I calculated the distance to the site's neighbours and change in volume per atom of 11 point defects in crystals that contain sulfur with r2SCAN. The program used was VASP. The results are collected in the table.

<table>
<tr><th>crystal</th><th>crystal structure</th><th>defect</th><th>mean distance to neighbours (Å)</th><th>change in volume (%)</th></tr>
<tr><td>Co3S4</td><td>Fd-3m</td><td>12.5% P</td><td>2.214</td><td>-0.15</td></tr>
<tr><td>HfS2</td><td>I-42d</td><td>25% Al</td><td>2.246</td><td>-6.94</td></tr>
<tr><td>Zn6TeSe3S2</td><td>P3m1</td><td>P-doped, cell of 36 atoms</td><td>2.296</td><td>-0.89</td></tr>
<tr><td>ZnS</td><td>R3m</td><td>20% C</td><td>2.312</td><td>-3.95</td></tr>
<tr><td>AgGaS2</td><td>I-42d</td><td>25% Pt</td><td>2.412</td><td>-2.32</td></tr>
<tr><td>HgS</td><td>zinc blende</td><td>Li-doped, cell of 32 atoms</td><td>2.423</td><td>-2.04</td></tr>
<tr><td>Mg2Zn2Se3S</td><td>P3m1</td><td>12.5% Al</td><td>2.444</td><td>0.98</td></tr>
<tr><td>NbPbS2</td><td>P6_3/mmc</td><td>25% Se</td><td>2.591</td><td>2.89</td></tr>
<tr><td>MgS</td><td>rock salt</td><td>12.5% As</td><td>2.654</td><td>2.66</td></tr>
<tr><td>InS</td><td>Pnnm</td><td>6.25% Pb</td><td>2.791</td><td>-0.81</td></tr>
<tr><td>Mg7SeS6</td><td>Imm2</td><td>16.7% Sb</td><td>2.862</td><td>5.26</td></tr>
</table>

Most crystals with a larger distance to the site's neighbours also show a larger change in volume per atom. This does not have to hold for every pair. Comparing AgGaS2 with 25% Pt and Co3S4 with 12.5% P shows an exception. The distance to the site's neighbours is larger for AgGaS2 with 25% Pt (2.412 Å) than for Co3S4 with 12.5% P (2.214 Å). The change in volume per atom, however, is smaller for AgGaS2 with 25% Pt (-2.32 %) than for Co3S4 with 12.5% P (-0.15 %). Among these crystals, the distance to the site's neighbours is largest for Mg7SeS6 with 16.7% Sb, with 2.862 Å. It is smallest for Co3S4 with 12.5% P, with 2.214 Å. Of the crystals in the table, 3 contain magnesium. Their mean distance to the site's neighbours is 2.653 Å. The mean distance to the site's neighbours of all others is 2.411 Å.